The table lists the band gaps of 7 crystals of space group R-3m that contain silicon, calculated with WC in Quantum ESPRESSO. Structures: relaxed in advance with PBE, not with the method used for these values. The column for mean atomic mass follows directly from each formula and involves no calculation of the crystal.

| crystal | band gap (eV) | mean atomic mass (u) |
|---|---|---|
| Si5GeN8 | 2.237 | 23.22 |
| Si5PbN8 | 0.841 | 32.83 |
| SnSiO4 | 1.683 | 35.13 |
| HfSiO4 | 4.092 | 45.10 |
| Co2NiRuSi4 | 0.000 | 48.75 |
| Co2PtRuSi4 | 0.000 | 65.79 |
| TiTaSi2 | 0.000 | 71.25 |

Sorting by band gap shows a tendency: a larger band gap is usually paired with a lower mean atomic mass. One exception is HfSiO4 against Si5PbN8: HfSiO4 has the larger band gap (4.092 eV against 0.841 eV), yet its mean atomic mass is higher (45.10 u against 32.83 u). As a rule, WC band gaps fall short of measured band gaps.